### Results for crystals that contain selenium: density, elastic constant C11 and elastic constant C12

Below are 7 crystals that contain selenium with their density, elastic constant C11 and elastic constant C12, as calculated in SIESTA with vdW-DF-cx.

```
crystal,structure,density (g/cm³),C11 (GPa),C12 (GPa)
HgSe,zinc blende,8.12,65.42,61.06
MgHgSe2,R-3m,7.11,92.24,61.85
Cd2HgSeS2,P3m1,5.84,77.04,45.58
AlHgSbSe,R3m,6.02,79.83,36.17
RbSr3AsSe2,P4/mmm,3.84,79.73,5.41
PtSeS,P3m1,8.81,193.84,64.90
Al3CuP2Se2,P-4m2,3.51,131.08,37.52
```

PtSeS comes out with the highest density, at 8.81 g/cm³, while Al3CuP2Se2 has the lowest density, at 3.51 g/cm³. On the whole, the elastic constant C12 and the density go up together: a higher elastic constant C12 tends to come with a higher density. MgHgSe2 and HgSe go the other way. Although the elastic constant C12 of MgHgSe2 (61.85 GPa) is higher than that of HgSe (61.06 GPa), the density of MgHgSe2 (7.11 g/cm³) is lower than that of HgSe (8.12 g/cm³).